Here are the surface energy and work function I got for 11 films that contain niobium. All values were calculated in the unnamed code with PBEsol.

```
crystal         crystal structure    film  surface energy (J/m²)  work function (eV)
Nb2Te3(100)                  C2/m  18.6 Å                   0.15               4.577
Nb3S4(0001)                P6_3/m   6.7 Å                   1.20               4.427
HfTaNbC3(010)                Imm2   9.0 Å                   1.75               3.550
NbGe2(11-20)               P6_222   8.2 Å                   1.87               4.269
Nb2Au3(110)                I4/mmm   8.1 Å                   1.88               4.555
NbC(110)              zinc blende   5.1 Å                   2.17               3.963
TaNb(010)                    Cmmm   4.6 Å                   2.47               4.613
NbP(110)                   I4_1md   7.0 Å                   2.51               3.990
TaNbP2(100)                  Imm2   8.3 Å                   3.05               4.667
TaNb2N3(11-20)              P-6m2   7.3 Å                   3.28               4.239
TiNbCN(010)                  C2/m   4.6 Å                   3.28               3.865
```

Plotting the work function against the surface energy for these crystals gave no clear pattern. TaNbP2(100) had the largest work function in the table (4.667 eV), and HfTaNbC3(010) had the smallest work function (3.550 eV). The 3 crystals that contain carbon had a mean work function of 3.793 eV, against 4.417 eV for the rest.